Calculated ionisation energy, minimum direct gap and electron affinity for sheets that contain sulfur

Calculated values of ionisation energy, minimum direct gap and electron affinity follow for 12 sheets that contain sulfur. Method: LDA. Program: GPAW.

\begin{tabular}{lrrrr}
\hline
crystal & form & ionisation energy (eV) & minimum direct gap (eV) & electron affinity (eV) \\
\hline
SnS & single layer & 4.58 & 1.24 & 3.420 \\
Cu2WS4 & single layer & 5.88 & 2.00 & 4.262 \\
WS2 & 5 layers & 5.28 & 1.90 & 4.340 \\
Al2SeS & 4 layers & 5.77 & 2.34 & 4.396 \\
Cu2MoS4 & single layer & 5.90 & 1.69 & 4.670 \\
HfSeS & turned 180°, S over S & 5.80 & 1.39 & 5.341 \\
ZrHf4S10 & single layer & 6.42 & 0.99 & 5.455 \\
SnS2 & turned 180°, S over S & 6.86 & 1.63 & 5.513 \\
Zr2PtSnS8 & single layer & 6.44 & 0.95 & 5.600 \\
ZrS2 & parallel, S over a deeper S & 6.45 & 1.52 & 5.610 \\
GeSnSe2S2 & single layer & 6.02 & 0.49 & 5.707 \\
HfNb2MoSe4S4 & single layer & 6.06 & 0.19 & 5.866 \\
\hline
\end{tabular}

- The minimum direct gap ranges from 0.19 eV for HfNb2MoSe4S4 to 2.34 eV for Al2SeS.
- Sorting by electron affinity roughly reverses the order by minimum direct gap. A larger electron affinity mostly means a smaller minimum direct gap.
- The trend fails for Cu2MoS4 and SnS. Of the two, Cu2MoS4 has the larger electron affinity, at 4.670 eV against 3.420 eV. Yet its minimum direct gap of 1.69 eV is larger than the 1.24 eV of SnS.
- Grouped by whether they contain hafnium: mean minimum direct gap is 0.86 eV for the 3 that do and 1.53 eV for those that do not.